The formation energy, minimum direct gap and lattice parameter a of crystals of space group R3m that contain sulfur

For 8 crystals of space group R3m that contain sulfur, the formation energy, minimum direct gap and lattice parameter a were calculated with PBE, using ABINIT, and are collected in the table below. The mean atomic mass is not a result of the calculations. It follows directly from the chemical formula.

| crystal | formation energy (eV/atom) | minimum direct gap (eV) | a (Å) | mean atomic mass (u) |
|---|---|---|---|---|
| NaAsSeS | −0.519 | 1.571 | 3.859 | 52.24 |
| NaBiSeS | −0.744 | 1.480 | 4.151 | 85.75 |
| CdZnS2 | −0.706 | 1.257 | 4.008 | 60.48 |
| NaPSeS | −0.374 | 1.166 | 3.728 | 41.25 |
| Ga2CS | −0.069 | 1.152 | 3.513 | 45.88 |
| NaSbSeS | −0.642 | 1.143 | 4.070 | 63.95 |
| MgCdTeS | −0.819 | 0.762 | 4.354 | 74.09 |
| GaCuS2 | −0.413 | 0.245 | 3.749 | 49.35 |

No crystal in the table has a lattice parameter a above that of MgCdTeS, which is 4.354 Å, and none has one below that of Ga2CS, which is 3.513 Å. There is a general trend in the table. When the formation energy is higher, the lattice parameter a is in most cases smaller. Not every pair follows the tendency. NaSbSeS has the higher formation energy (−0.642 eV/atom, compared with −0.706 eV/atom for CdZnS2), yet its lattice parameter a is larger (4.070 Å, compared with 4.008 Å). Along the series NaPSeS 3.728 Å, NaAsSeS 3.859 Å, NaSbSeS 4.070 Å, NaBiSeS 4.151 Å, where one element moves down its group, the lattice parameter a rises at each step.